Comparing band gap, electron affinity and ionisation energy in films that contain lithium

Let me start with what is in the table: 6 films that contain lithium and their band gap, electron affinity and ionisation energy, each value from a GPAW 26.7.0 calculation with MS2. Just so it's clear where the structures come from, they had been relaxed with r2SCAN beforehand, not with the method used for these values.

```
crystal,crystal structure,film,band gap (eV),electron affinity (eV),ionisation energy (eV)
Ba2Li2CS(11-20),P-6m2,8.3 Å,0.28,2.018,2.29
Li4PH(001),I4_1/a,12.1 Å,1.65,1.806,3.46
LiGaSe2(110),I-42d,10.4 Å,2.83,3.416,6.24
Li2O(111),antifluorite,13.2 Å,3.16,0.839,4.00
Li2Se(110),antifluorite,17.0 Å,3.57,1.829,5.40
LiCl(110),rock salt,9.0 Å,5.54,1.308,6.85
```

- Broadly, crystals with a higher ionisation energy also have a larger band gap, though not every pair follows this.
- Not every pair fits. With 6.24 eV, LiGaSe2(110) has a higher ionisation energy than Li2O(111) (4.00 eV), and still its band gap of 2.83 eV is smaller than that of Li2O(111), 3.16 eV.
- Nothing in the table has an ionisation energy above that of LiCl(110), 6.85 eV, or below that of Ba2Li2CS(11-20), 2.29 eV.